This table gives 16 crystals of two elements and their density of states near the Fermi level, volume per atom and density. All values come from r2SCAN calculations run in VASP.

```
crystal   structure  DOS within 0.2 eV of the Fermi level (states/eV per atom)  volume per atom (Å³)  density (g/cm³)
Li5Hg         P-6m2                                                      0.425                20.724              3.1
NiSi      rock salt                                                      0.557                13.012              5.5
PdF2         rutile                                                      0.836                13.476              5.9
AlCd2        I4/mmm                                                      0.273                21.068              6.6
NbO2       fluorite                                                      1.194                10.240              6.8
VZn3     Cu3Au type                                                      0.464                13.581              7.6
K2Au3          Immm                                                      0.197                27.063              8.2
AlMo3          Immm                                                      0.711                15.397              8.5
AuGe4          Ccce                                                      0.372                19.015              8.5
TiMo4          R-3m                                                      0.804                16.186              8.9
MnFe3          C2/m                                                      1.653                10.038              9.2
RuAs      NiAs type                                                      0.664                15.872              9.2
TiTa         P4/nmm                                                      1.740                17.694             10.7
Ag2Hg        P6/mmm                                                      0.308                19.059             12.1
Nb3Au2       I4/mmm                                                      0.650                17.667             12.6
AgPt        WC type                                                      0.376                16.100             15.6
```

The density of AgPt is 15.6 g/cm³. This is the highest value in the table. The density of Li5Hg is the lowest, at 3.1 g/cm³. These crystals show no clear trend in the density of states near the Fermi level with the density.